**Longitudinal speed of sound, elastic constant C11, mean nearest-neighbour distance and shear modulus of crystals of two elements, calculated values**

The table below lists the longitudinal speed of sound, elastic constant C11, mean nearest-neighbour distance and shear modulus of 10 crystals of two elements. I calculated all values with PBEsol in Quantum ESPRESSO.

| crystal | structure | longitudinal speed of sound (km/s) | C11 (GPa) | mean nearest-neighbour distance (Å) | shear modulus (GPa) |
|---|---|---|---|---|---|
| TiB | rock salt | 8.306 | 444 | 2.24 | 83.85 |
| KBr | CsCl type | 3.153 | 45 | 3.40 | 10.08 |
| CdTe2 | Pa-3 | 3.135 | 62 | 2.84 | 14.88 |
| CsNa2 | P6_3/mmc | 2.126 | 8 | 4.05 | 2.70 |
| VRe | CsCl type | 5.922 | 542 | 2.60 | 150.44 |
| SiGe | zinc blende | 6.342 | 140 | 2.40 | 57.31 |
| CaB6 | Pm-3m | 10.322 | 440 | 1.86 | 83.46 |
| RuTe2 | Pa-3 | 5.192 | 275 | 2.65 | 83.77 |
| ReW | CsCl type | 5.223 | 505 | 2.70 | 146.48 |
| ZnPd | P4/mmm | 4.963 | 266 | 2.63 | 61.05 |

In this table CsNa2 has the largest mean nearest-neighbour distance, 4.05 Å, and CaB6 the smallest, 1.86 Å. The mean nearest-neighbour distance and the longitudinal speed of sound tend to move in opposite directions: where the mean nearest-neighbour distance is larger, the longitudinal speed of sound is mostly lower. The tendency does not hold for ReW and ZnPd: although the mean nearest-neighbour distance of ReW (2.70 Å) is larger than that of ZnPd (2.63 Å), the longitudinal speed of sound of ReW (5.223 km/s) is higher than that of ZnPd (4.963 km/s).